Minimum direct gaps calculated for crystals that contain oxygen

For 15 crystals that contain oxygen we have calculated the minimum direct gaps with PBE, using FLEUR MaX-R8.1, and the results are collected in the following table. All crystal structures were first relaxed with a different method, namely PBEsol, and then used in these calculations. The mean atomic mass in the table is not a result of the calculations. It follows directly from the formula.

| crystal | structure | mean atomic mass (u) | minimum direct gap (eV) |
|---|---|---|---|
| Zn2CdO3 | I-4m2 | 48.53 | 0.2 |
| La2AlBiO6 | Fm-3m | 60.98 | 1.1 |
| K2NbSbO6 | P4/mmm | 38.89 | 1.4 |
| NaTaSO2 | P4/mmm | 53.60 | 1.5 |
| KIO3 | R3m | 42.80 | 1.8 |
| KScTi2O6 | I-42m | 27.58 | 2.1 |
| HfSnPb2O6 | P4/mmm | 80.76 | 2.5 |
| ZrTiO4 | I-4m2 | 33.85 | 2.6 |
| CdAs2O6 | P-31m | 39.81 | 2.6 |
| LuAlO3 | P3m1 | 49.99 | 2.8 |
| YTaO4 | P-4m2 | 55.64 | 2.9 |
| MgO | Pm-3n | 20.15 | 3.0 |
| Ca2ZrPbO6 | Fm-3m | 47.46 | 3.0 |
| Zr2HfO6 | Immm | 50.77 | 3.7 |
| ZrHf2O6 | P-3m1 | 60.47 | 3.7 |

In mean atomic mass, La2AlBiO6 and ZrHf2O6 are almost alike, at 60.98 u and 60.47 u. In minimum direct gap they are not: La2AlBiO6 has 1.1 eV, ZrHf2O6 has 3.7 eV. One looks in vain here for a clear link between the mean atomic mass and the minimum direct gap. Averaged over the 4 crystals that contain zirconium, the minimum direct gap comes to 3.2 eV, compared with 2.0 eV for the rest.